For 9 crystals of four elements, the volume per atom, effective hole mass, band gap and density given below were calculated with SCAN+rVV10 using VASP.

| crystal | structure | volume per atom (Å³) | hole mass (mₑ) | band gap (eV) | density (g/cm³) |
|---|---|---|---|---|---|
| LiIn3Sb2Te2 | P-4m2 | 33.5 | 0.1 | 0.4 | 5.3 |
| Bi4Te4SO | P2/m | 29.5 | 0.1 | 0.3 | 7.9 |
| CdSnPb2Se4 | R3m | 26.8 | 0.2 | 0.5 | 7.5 |
| Cd2HgSeS2 | Imm2 | 26.2 | 0.2 | 0.5 | 6.0 |
| Al4SbAs2P | P-42m | 23.6 | 0.3 | 0.9 | 3.6 |
| AlGaInP3 | P3m1 | 21.8 | 0.3 | 1.5 | 3.9 |
| Li2CuPS4 | I-4 | 18.2 | 1.3 | 2.5 | 2.7 |
| LaTaSn2O6 | Fm-3m | 15.7 | 0.5 | 1.5 | 6.9 |
| GaBiSO6 | P312 | 11.2 | 0.6 | 2.7 | 6.7 |

Averaged over the 3 crystals that contain phosphorus, the effective hole mass is 0.6 mₑ. For the remaining crystals the mean is 0.3 mₑ. Crystals with a larger effective hole mass mostly have a larger band gap as well. The tendency does not hold for Li2CuPS4 and GaBiSO6. Although Li2CuPS4 has the larger effective hole mass, 1.3 mₑ compared with 0.6 mₑ, its band gap of 2.5 eV is smaller than the 2.7 eV of GaBiSO6.